### Computed density and volume per atom for crystals of space group Pmmm

I ran PET-OMAD-S calculations in UPET 0.3.1 for 6 crystals of space group Pmmm, and the table below gives the density and volume per atom that came out of them.

```
crystal,density (g/cm³),volume per atom (Å³)
LiLaCdSb2,6.56,25.413
Cu3Ag3AsN,5.77,21.689
Al5Ag,4.14,16.233
BaSrHfSnO6,7.41,13.854
Zr3TiN4,6.98,11.222
SnSiO4,5.76,10.125
```

The density and the volume per atom do not seem to be connected in any obvious way here. To get the density, divide the mean atomic mass by the volume per atom. Taking the mass in u and the volume in Å³, the result times 1.6605 is the density in g/cm³. Of all the crystals in the table, BaSrHfSnO6 has the highest density, at 7.41 g/cm³, while Al5Ag has the lowest, at 4.14 g/cm³. A similar density does not guarantee a similar volume per atom: Cu3Ag3AsN and SnSiO4 have densities of 5.77 g/cm³ and 5.76 g/cm³ but volumes per atom of 21.689 Å³ and 10.125 Å³. It is worth remembering that some of these crystals exist only on paper, and calculations of this kind don't show whether all of them can be made.